Here we have calculated the formation energy, Young's modulus and Poisson's ratio for 6 crystals with the rock-salt structure, using PBE+D3 as the method and CP2K as the program, and collected the results in a table.

\begin{tabular}{lrrr}
\hline
crystal & formation energy (eV/atom) & Young's modulus (GPa) & Poisson's ratio \\
\hline
RbCl & -2.15 & 18.2 & 0.2650 \\
KCl & -2.16 & 22.9 & 0.2533 \\
NaCl & -1.99 & 37.8 & 0.2357 \\
GaN & -0.12 & 365.6 & 0.2193 \\
LiCl & -2.00 & 59.9 & 0.2088 \\
MgO & -2.79 & 299.9 & 0.1706 \\
\hline
\end{tabular}

In most cases, the crystal with the higher Young's modulus of a pair is also the one whose Poisson's ratio is lower, so one property tends to fall as the other rises. An exception can be found in GaN and LiCl. With 365.6 GPa, GaN has a higher Young's modulus than LiCl with 59.9 GPa, yet its Poisson's ratio (0.2193) is higher than the Poisson's ratio of LiCl (0.2088). Of all the crystals listed, RbCl has the highest Poisson's ratio (0.2650) and MgO the lowest (0.1706).